The table below lists the band gap, mean nearest-neighbour distance and density of 8 crystals that contain cadmium, as calculated with r2SCAN in the unnamed plane-wave code. Unlike the other columns, the mean atomic mass was taken from the formula rather than calculated.

```
crystal             band gap (eV)  mean nearest-neighbour distance (Å)  mean atomic mass (u)  density (g/cm³)
Mg5CdS6 (Cm)                  3.5                                2.455                    36            2.553
CdCu2SiS4 (I-42m)             1.4                                2.236                    49            4.306
Mg2Zn2CdTe5 (Imm2)            1.9                                2.732                    93            4.838
BeCdTeSe (P3m1)               0.9                                2.474                    82            5.305
ZnCdSe2 (Cm)                  1.4                                2.507                    84            5.428
ScCdSi (P-6m2)                0.0                                2.713                    62            5.449
ZnCd2Hg2S5 (Cm)               0.9                                2.464                    85            5.814
Zn2CdCo6Si3 (Cmmm)            0.0                                2.377                    57            8.285
```

The highest density in the table was that of Zn2CdCo6Si3 (8.285 g/cm³), and the lowest was that of Mg5CdS6 (2.553 g/cm³). Crystals with a higher density tended to have a smaller band gap. Compared with CdCu2SiS4, Mg2Zn2CdTe5 had a higher density, 4.838 g/cm³ against 4.306 g/cm³, and yet a larger band gap, 1.9 eV against 1.4 eV, contrary to the tendency. The calculations said nothing about whether all of these crystals could be made. Several of them had only been proposed on paper.